Computed Young's modulus, mean nearest-neighbour distance and bulk modulus, crystals that contain cobalt

The Young's modulus, mean nearest-neighbour distance and bulk modulus shown here were calculated for 14 crystals that contain cobalt with UPET 0.3.1 at the PET-OMat-S level. The mean atomic mass is not a calculated result. It follows from the chemical formula.

```
crystal             mean atomic mass (u)  Young's modulus (GPa)  mean nearest-neighbour distance (Å)  bulk modulus (GPa)
Ta4Co2WMo (P4/nmm)                   140                 228.97                                 2.73                 203
Co2Pt4Ge3 (Amm2)                     124                 121.18                                 2.44                 177
CoAgSn (I4/mmm)                       95                  73.21                                 2.65                 101
Co7Ir (P-6m2)                         76                 257.39                                 2.47                 183
CoW3Si8 (Immm)                        70                 289.64                                 2.55                 200
CoGe (NiAs type)                      66                 142.53                                 2.40                 154
TiNb2Co9 (Cmmm)                       64                 271.81                                 2.54                 203
Al4CoNi2Ir (Pmmm)                     60                 198.41                                 2.50                 175
MnFe3Co2Ni2 (Fmmm)                    57                 159.69                                 2.47                 167
NbCoSi2 (P4/mmm)                      52                 135.54                                 2.58                 175
Fe2CoNiB2 (Pma2)                      42                 267.64                                 2.13                 214
MnCoRu2O6 (R3)                        41                 155.39                                 2.01                 184
Al2Co (CdI2 type)                     38                 133.88                                 2.46                 116
Al6CoNi2 (P-31m)                      38                 116.05                                 2.46                 115
```

In general, the Young's modulus increases with the bulk modulus, though not in every case. The trend does not always hold. Co2Pt4Ge3 has a higher bulk modulus than CoGe (177 GPa against 154 GPa), yet its Young's modulus is lower: 121.18 GPa compared with 142.53 GPa. The tendency likewise fails for Fe2CoNiB2 and CoW3Si8. With 214 GPa against 200 GPa, Fe2CoNiB2 has the higher bulk modulus, while its Young's modulus (267.64 GPa) is lower than that of CoW3Si8 (289.64 GPa). Calculations of this kind do not show whether all of these crystals can be made. Some exist only on paper.